**Computed mean nearest-neighbour distance, formation energy and band gap for crystals of space group I-4 that contain oxygen**

We calculated the mean nearest-neighbour distance, formation energy and band gap of 16 crystals of space group I-4 that contain oxygen with r2SCAN as implemented in VASP, and the table that follows reports the values obtained. The mean atomic mass in the table is not a result of the calculations but follows directly from the chemical formula.

```
crystal,mean nearest-neighbour distance (Å),formation energy (eV/atom),mean atomic mass (u),band gap (eV)
KLaZrHfO6,2.1843,-3.58,54.37,4.38
AlPO4,1.5586,-2.92,20.33,6.49
ScAsO4,1.7309,-2.35,30.65,5.36
AgSiBO4,1.6259,-2.25,30.11,3.02
BaMgZrHfO6,2.1610,-3.41,52.73,4.46
ZnAgPO4,1.7188,-1.81,38.32,2.13
NaLaHfSnO6,2.1474,-3.00,55.51,4.82
ScBiO4,1.9741,-1.76,52.99,2.72
Hf2SiGeO8,1.7861,-3.17,48.81,5.15
WMoPb2O8,1.9258,-2.05,68.52,3.16
HfSi2SnO8,1.7281,-2.88,40.11,3.78
ZnAlGaO4,1.8104,-2.34,32.30,3.27
LaHf2TaO8,2.0058,-3.62,67.07,4.41
HfGe2SnO8,1.8323,-2.33,47.54,3.16
ScSbO4,1.8825,-2.22,38.45,4.27
LuV2BiO8,1.8359,-2.70,51.15,2.63
```

As a rule, though not without exceptions, the crystals with a larger mean nearest-neighbour distance are also those with a higher mean atomic mass. One pair that departs from this trend is BaMgZrHfO6 and WMoPb2O8. Although the mean nearest-neighbour distance of BaMgZrHfO6 is larger (2.1610 Å compared with 1.9258 Å), its mean atomic mass of 52.73 u is lower than the 68.52 u found for WMoPb2O8.

It should be kept in mind that such calculations cannot tell whether each of these crystals can be made, and several are known only on paper.